# Results for crystals that contain indium: density and volume per atom

Listed below are 8 crystals that contain indium together with their density and volume per atom, as obtained from calculations with PBE+D3(BJ) in GPAW. No calculation is involved in the mean atomic mass, which is fixed by the chemical formula.

```
crystal      structure  mean atomic mass (u)  density (g/cm³)  volume per atom (Å³)
GaInN2             R3m                 53.14             6.42                  13.7
AlGaIn2P4           Pm                 56.28             4.10                  22.8
AlInAsP           Pmm2                 61.92             4.28                  24.0
AlIn3Sb2P2        Amm2                 84.61             4.97                  28.3
In4Se3S           C2/m                 91.03             5.31                  28.5
In8Te2Se3S3       P3m1                 94.18             5.32                  29.1
GaInTeSe        P6_3mc                 97.78             5.50                  29.5
Cs2InAuBr6       Fm-3m                105.70             5.22                  33.6
```

The ranking by volume per atom and the ranking by mean atomic mass coincide for every crystal in the table. The volume per atom ranges from 13.7 Å³ for GaInN2 to 33.6 Å³ for Cs2InAuBr6.